Table of calculated formation energy and lattice parameter b for crystals of space group Cmmm that contain germanium

The table lists the calculated formation energy and lattice parameter b of 8 crystals of space group Cmmm that contain germanium. All values were obtained with LDA in CP2K 2026.2.

| crystal | formation energy (eV/atom) | b (Å) |
|---|---|---|
| AlGe | 0.203 | 5.01 |
| MoGeO4 | -2.019 | 6.64 |
| GeSnO4 | -1.883 | 6.47 |
| CaGe2 | -0.425 | 6.78 |
| ZrGeO4 | -2.773 | 6.61 |
| SiGeN2F2 | -1.409 | 7.22 |
| TiGeO4 | -2.687 | 6.35 |
| SiGeO4 | -2.506 | 6.06 |

For the crystals in the table, the lattice parameter b gives no clear indication of the formation energy. The lattice parameter b is largest for SiGeN2F2 (7.22 Å) and smallest for AlGe (5.01 Å).